**Computed values for crystals that contain niobium: formation energy and volume per atom**

The table lists the formation energy and volume per atom of 9 crystals that contain niobium. The values were calculated with revPBE in SIESTA.

```
crystal    structure  formation energy (eV/atom)  volume per atom (Å³)
NbN        rock salt                       −1.03                  11.0
NbN          WC type                       −1.22                  11.1
Zr3NbO8         R-3m                       −3.07                  11.2
ZrTaNb2N4        R3m                       −1.22                  11.3
Ta2NbN3        P-62m                       −1.23                  11.7
Nb4SiCN2      I4/mmm                       −0.42                  12.7
Ta3Nb2C5         R3m                       −0.15                  13.6
Nb2Cu         P4/mmm                        0.68                  18.5
TaNbP2          P3m1                       −0.15                  19.9
```

Crystals with a higher formation energy mostly have a larger volume per atom as well. NbN (rock salt) goes against this tendency when set beside Ta2NbN3. Its formation energy is higher (−1.03 eV/atom against −1.23 eV/atom). Its volume per atom is smaller (11.0 Å³ against 11.7 Å³). Among these crystals, the volume per atom is largest for TaNbP2 and smallest for NbN (rock salt). The values are 19.9 Å³ and 11.0 Å³. Calculations with revPBE usually overestimate volumes slightly. This makes the densities slightly too low.